# Films with (001) faces: surface energy and minimum direct gap

Each row gives one of 8 films with (001) faces, with the surface energy and minimum direct gap calculated with AM05 in SIESTA 5.4.2.

```json
[
  {"crystal": "NaBr(001)", "crystal structure": "rock salt", "film": "11.9 Å", "surface energy (J/m²)": 0.12, "minimum direct gap (eV)": 4.470},
  {"crystal": "RbReO4(001)", "crystal structure": "I4_1/a", "film": "9.7 Å", "surface energy (J/m²)": 0.12, "minimum direct gap (eV)": 4.237},
  {"crystal": "PbF2(001)", "crystal structure": "Pnma", "film": "3.9 Å", "surface energy (J/m²)": 0.23, "minimum direct gap (eV)": 4.623},
  {"crystal": "AgAsO2(001)", "crystal structure": "C2", "film": "6.3 Å", "surface energy (J/m²)": 0.31, "minimum direct gap (eV)": 2.460},
  {"crystal": "MgS(001)", "crystal structure": "rock salt", "film": "15.5 Å", "surface energy (J/m²)": 0.50, "minimum direct gap (eV)": 2.971},
  {"crystal": "YNbO4(001)", "crystal structure": "P2/c", "film": "5.3 Å", "surface energy (J/m²)": 0.91, "minimum direct gap (eV)": 4.032},
  {"crystal": "Ta2ZnO6(001)", "crystal structure": "P4_2/mnm", "film": "9.2 Å", "surface energy (J/m²)": 1.84, "minimum direct gap (eV)": 2.894},
  {"crystal": "ZrHfO4(001)", "crystal structure": "P2_1", "film": "10.5 Å", "surface energy (J/m²)": 2.57, "minimum direct gap (eV)": 2.783}
]
```

For the 5 crystals that contain oxygen, the mean surface energy comes to 1.15 J/m². For the others it comes to 0.28 J/m². A larger minimum direct gap mostly goes with a lower surface energy. One exception is YNbO4(001). It has a larger minimum direct gap than AgAsO2(001), 4.032 eV against 2.460 eV, but a higher surface energy, 0.91 J/m² against 0.31 J/m².